Films that contain germanium: band gap, ionisation energy and electron affinity

We calculate the band gap, ionisation energy and electron affinity of 15 films that contain germanium with LDA, using CP2K, and collect the results in the table below. We relax the crystal structures with PBEsol before these calculations.

```
crystal            crystal structure                    film  band gap (eV)  ionisation energy (eV)  electron affinity (eV)
Ge3N4(0001)                   P6_3/m                   6.2 Å            1.2                    6.46                    5.26
Ag2GeS3(100)                  Cmc2_1                  11.7 Å            1.0                    5.75                    4.78
Si3Ge4C(010)                      Cm                   9.4 Å            0.2                    4.89                    4.67
HgGeS(11-20)                       –  9 Å, Ge at the surface            0.4                    4.94                    4.49
Si2GeC(11-20)                   P3m1                   3.4 Å            0.6                    4.98                    4.38
Ge3TeSeS(010)                     Cm                   7.9 Å            0.8                    4.97                    4.21
Ge4SnTe3Se2(010)                  Cm                   4.1 Å            0.6                    4.78                    4.16
GeSn2Te2Se(11-20)               P3m1                   4.3 Å            0.8                    4.89                    4.11
SiGe4(100)                      C2/m        17.2 Å, H-capped            0.7                    4.26                    3.58
SiGeSn2(11-20)                   R3m         6.4 Å, H-capped            1.2                    4.62                    3.44
SiGe(110)                zinc blende        15.7 Å, H-capped            0.9                    4.26                    3.39
Si2GeSn(11-20)                  P3m1         6.1 Å, H-capped            1.8                    5.03                    3.19
Si4GeSn(010)                    Imm2         4.0 Å, H-capped            1.6                    4.77                    3.19
Si3Ge2Sn(11-20)                 P3m1         6.0 Å, H-capped            1.5                    4.63                    3.13
SiGe3(11-20)                    P3m1         7.9 Å, H-capped            1.4                    4.45                    3.01
```

Most crystals that have a higher ionisation energy also show a larger electron affinity. One departure is seen for Si2GeSn(11-20), whose ionisation energy of 5.03 eV is higher than the 4.78 eV of Ge4SnTe3Se2(010), while its electron affinity of 3.19 eV is smaller than the 4.16 eV of Ge4SnTe3Se2(010). We see the same break for Si4GeSn(010) compared with SiGe4(100). The ionisation energy of Si4GeSn(010) is higher, at 4.77 eV against 4.26 eV for SiGe4(100), while its electron affinity is smaller, at 3.19 eV against 3.58 eV. The ionisation energy of Si2GeC(11-20) (4.98 eV) is close to that of Si2GeSn(11-20) (5.03 eV), while their electron affinities differ clearly: 4.38 eV against 3.19 eV.